The maximum atomic spin moments of 13 crystals of space group Cmc2_1 appear in the table that follows. They come from calculations with r2SCAN, carried out in VASP. All geometries were taken from earlier relaxations with PBE+U. Unlike the other columns, the mean atomic mass needs no calculation beyond the formula itself.

```
crystal     mean atomic mass (u)  max. spin moment of an atom (μB)
Mn2BiSb2O7                    56                               4.2
Cs2CrCuO4                     56                               1.2
Rb2VAgO4                      49                               0.0
BaCoF4                        45                               2.7
BaNiF4                        45                               1.7
SrV2O4                        36                               1.9
RbVMn4O7                      36                               4.4
BaV2Fe2O9                     35                               4.0
MgNb2Cr2O9                    33                               2.9
K2VZnO4                       32                               0.9
Ca3Cr2O7                      28                               1.9
V5BO9                         27                               1.9
Li2MnOF4                      20                               2.8
```

Of all the crystals listed, RbVMn4O7 has the largest maximum atomic spin moment (4.4 μB) and Rb2VAgO4 the smallest (0.0 μB). No clear tendency links the mean atomic masses to the maximum atomic spin moments of these crystals. The 3 crystals that contain manganese have a mean maximum atomic spin moment of 3.8 μB, while the others average 1.9 μB.